The density, formation energy and mean nearest-neighbour distance in this table were calculated for 15 crystals that contain antimony with SevenNet-0+D3(BJ). The calculations were run in SevenNet. The mean atomic mass is included for comparison. It follows from the formula and was not calculated.

```
crystal     structure  density (g/cm³)  formation energy (eV/atom)  mean nearest-neighbour distance (Å)  mean atomic mass (u)
Al2SbP           Ima2             3.58                       -0.28                                2.427                    52
SbI3Cl2F6         P-1             3.82                       -1.38                                2.096                    57
Al4BiSb3        P-4m2             4.74                       -0.03                                2.675                    85
Sb2S3            R-3m             4.78                       -0.35                                2.698                    68
AlGa2Sb3         P3m1             5.08                       -0.09                                2.657                    89
GaSbAs2           R3m             5.18                       -0.01                                2.531                    85
ScSbTeSe2         R3m             5.67                       -0.88                                2.754                    90
Sb2Se3           R-3m             6.06                       -0.31                                2.833                    96
Sb4Te3Se3          Cm             6.39                       -0.21                                2.891                   111
TaZnSbO6        F-43m             6.40                       -1.70                                2.050                    52
Sb2Te3           Pnma             6.58                       -0.10                                2.937                   125
BiSb3Te5Se         Cm             6.89                       -0.19                                2.972                   129
BiSb3Te6           Cm             6.97                       -0.17                                3.033                   134
TaCdSbO6        F-43m             7.00                       -1.83                                2.055                    57
BiSbTeSe2        P2/m             7.08                       -0.29                                2.871                   123
```

As a rule, though with some exceptions, the crystals with the higher mean atomic masses also have the larger mean nearest-neighbour distances. Not every pair follows the pattern. For AlGa2Sb3 and Sb2S3, the mean atomic masses are 89 u and 68 u, so AlGa2Sb3 has the higher mean atomic mass, yet the mean nearest-neighbour distances are 2.657 Å and 2.698 Å, and the mean nearest-neighbour distance of AlGa2Sb3 is the smaller one. Likewise, TaCdSbO6 has a higher mean atomic mass than Al2SbP (57 u and 52 u), and yet the mean nearest-neighbour distance of TaCdSbO6, 2.055 Å, is smaller than that of Al2SbP, 2.427 Å. The mean nearest-neighbour distance is largest for BiSb3Te6 and smallest for TaZnSbO6, with values of 3.033 Å and 2.050 Å.